For this report I calculated the mean nearest-neighbour distance and density of states near the Fermi level of 16 crystals of space group R3m with PBEsol, using the unnamed code, and the results are collected in the table. The mean atomic mass in the table is not a result of my calculations. It follows directly from the formula of each crystal.

| crystal | mean atomic mass (u) | mean nearest-neighbour distance (Å) | DOS within 0.2 eV of the Fermi level (states/eV per atom) |
|---|---|---|---|
| Si2GeC | 35.20 | 2.026 | 0.2 |
| BSbN2 | 40.15 | 1.727 | 0.2 |
| Ti2Al3Co3 | 44.18 | 2.568 | 1.1 |
| ZrNbSn2O6 | 51.75 | 2.079 | 0.4 |
| FeCo3Ni3 | 58.39 | 2.445 | 1.2 |
| Si2GeSn | 61.88 | 2.446 | 0.1 |
| In2PN | 68.66 | 2.266 | 0.1 |
| WGeC2 | 70.12 | 1.988 | 0.3 |
| TiMoGe | 72.15 | 2.622 | 0.9 |
| Ni3Cu3Sn2 | 75.52 | 2.557 | 0.5 |
| ZnSiSb2 | 84.25 | 2.575 | 0.2 |
| HfTiWC2 | 86.84 | 2.157 | 0.3 |
| GaBiSbAs | 118.85 | 2.870 | 0.5 |
| Sr2AgPt | 119.55 | 2.934 | 0.6 |
| Ge5Pb3 | 123.09 | 2.621 | 0.4 |
| In2CuAu2Sb | 134.81 | 2.692 | 0.4 |

Crystals with a larger mean nearest-neighbour distance mostly have a higher mean atomic mass as well, though this is a tendency and not a strict rule. For Ti2Al3Co3 and WGeC2, the relation is reversed. The mean nearest-neighbour distance of Ti2Al3Co3 is larger (2.568 Å against 1.988 Å), but its mean atomic mass is lower (44.18 u against 70.12 u).